**Table of formation energy, density and volume per atom for crystals of space group P4/nmm**

This table contains calculated values of the formation energy, density and volume per atom for 6 crystals of space group P4/nmm. The calculations were made with LDA in Quantum ESPRESSO 7.5.

```
crystal,formation energy (eV/atom),density (g/cm³),volume per atom (Å³)
LaFeAsO,-1.9925,7.3,16.318
RbLiSe,-1.2592,3.9,24.331
TaPt,-0.6191,19.4,16.088
TaRh,-0.4029,15.3,15.419
CaZnBeGe2,-0.3839,5.3,16.228
TiCu,-0.1599,6.9,13.345
```

The highest formation energy in the table is found for TiCu (-0.1599 eV/atom), the lowest for LaFeAsO (-1.9925 eV/atom). Where the formation energy is higher, the volume per atom is usually smaller. An exception is RbLiSe: its formation energy is higher than that of LaFeAsO (-1.2592 eV/atom against -1.9925 eV/atom), yet its volume per atom is larger (24.331 Å³ against 16.318 Å³).